# Volume per atom and formation energy of crystals of space group P6_3/mmc that contain indium

This section looks at 13 crystals of space group P6_3/mmc that contain indium. For each of them, the volume per atom and formation energy were calculated with PBEsol, using GPAW 26.7.0.

| crystal | volume per atom (Å³) | formation energy (eV/atom) |
|---|---|---|
| InCu2 | 14.68 | 0.0485 |
| InAuO2 | 14.68 | −0.9912 |
| Nb2InC | 15.41 | −0.5372 |
| InCoAu | 15.74 | 0.1259 |
| InNiAu | 15.76 | −0.1174 |
| In3Cu | 21.66 | 0.1529 |
| Sc2In | 22.17 | −0.4383 |
| LiInSn | 23.05 | −0.1975 |
| CaInAs | 24.57 | −0.4658 |
| SrIn3 | 27.10 | −0.3653 |
| Y2In | 27.11 | −0.4438 |
| In2Bi | 27.58 | 0.0005 |
| GaInTe3 | 31.30 | −0.0690 |

Among these crystals, the formation energy is highest for In3Cu (0.1529 eV/atom) and lowest for InAuO2 (−0.9912 eV/atom). For this set of crystals, the volume per atom does not follow the formation energy in any obvious way.